Notes on band gap and mean nearest-neighbour distance of films that contain magnesium

For 10 films that contain magnesium I calculated the band gap and mean nearest-neighbour distance with AM05, using SIESTA 5.4.2. The results are in the table.

| crystal | crystal structure | film | band gap (eV) | mean nearest-neighbour distance (Å) |
|---|---|---|---|---|
| CaMg(11-20) | R-3m | 7.4 Å | 0.00 | 3.3168 |
| La2MgCd(110) | – | 11 Å, Mg at the surface | 0.00 | 3.2939 |
| MgTe(10-10) | NiAs type | 18.3 Å | 1.16 | 2.9485 |
| Mg3Zn5In2(100) | – | 8 Å, In at the surface | 0.00 | 2.7454 |
| MgZn(100) | – | 8 Å, Mg at the surface | 0.00 | 2.7394 |
| Mg3Zn5Cd2(100) | – | 8 Å, Cd at the surface | 0.00 | 2.7315 |
| Mg2PtSn(11-20) | P6_3/mmc | 11.5 Å | 0.00 | 2.6948 |
| MgS(001) | rock salt | 12.9 Å | 2.61 | 2.5681 |
| MgZnSe2(11-20) | P3m1 | 6.1 Å | 2.69 | 2.4705 |
| MgF2(110) | rutile | 13.1 Å | 5.76 | 1.9829 |

Sorting by band gap roughly reverses the order by mean nearest-neighbour distance, since larger band gaps tend to come with smaller mean nearest-neighbour distances. An exception is MgTe(10-10): its band gap is larger than that of Mg2PtSn(11-20) (1.16 eV against 0.00 eV), yet its mean nearest-neighbour distance is larger (2.9485 Å against 2.6948 Å). Of all entries, CaMg(11-20) comes out with the largest mean nearest-neighbour distance (3.3168 Å). The smallest mean nearest-neighbour distance is that of MgF2(110), at 1.9829 Å.